Computed change in volume per atom, maximum gap near the Fermi level and distance to the site's neighbours for point defects in crystals that contain cadmium

The table lists the change in volume per atom, maximum gap near the Fermi level and distance to the site's neighbours of 12 point defects in crystals that contain cadmium, calculated with r2SCAN in VASP.

| crystal | crystal structure | defect | change in volume (%) | max. gap near the Fermi level (eV) | mean distance to neighbours (Å) |
|---|---|---|---|---|---|
| CdSe | wurtzite | 5.56% Be | -2.7 | 1.2 | 2.31 |
| Cd4Se3S | P-43m | Al-doped, cell of 32 atoms | -0.4 | 1.1 | 2.39 |
| CdSnP2 | I-42d | Ga-doped, cell of 40 atoms | -1.3 | 0.9 | 2.38 |
| MgCdS2O8 | Amm2 | 12.5% N | -0.7 | 2.1 | 1.57 |
| CdGeO3 | R-3 | 12.5% Sb | 3.1 | 1.8 | 2.40 |
| Cd6SeS5 | Cm | 10% As | 0.9 | 1.1 | 2.60 |
| CdAs2 | I4_122 | 6.25% Bi | 2.0 | 0.5 | 2.83 |
| MgCd3Se2S2 | Cmm2 | In-doped, cell of 32 atoms | 1.8 | 1.5 | 2.61 |
| MgZn2CdS4 | P3m1 | Al-doped, cell of 32 atoms | -0.5 | 2.5 | 2.28 |
| NaCdSb | Pnma | 12.5% Te | 0.7 | 0.3 | 3.24 |
| Cd3SeS2 | Cmc2_1 | 16.7% Al | -1.1 | 1.5 | 2.35 |
| CdCu2SnS4 | I-42m | Ga-doped, cell of 32 atoms | -1.6 | 0.5 | 2.30 |

The largest change in volume per atom in the table belongs to CdGeO3 with 12.5% Sb (3.1 %), the smallest change in volume per atom to CdSe with 5.56% Be (-2.7 %). Across the table, a larger distance to the site's neighbours and a larger change in volume per atom generally occur together. NaCdSb with 12.5% Te runs against this trend: its distance to the site's neighbours is larger than that of CdGeO3 with 12.5% Sb (3.24 Å against 2.40 Å), yet its change in volume per atom is smaller (0.7 % against 3.1 %).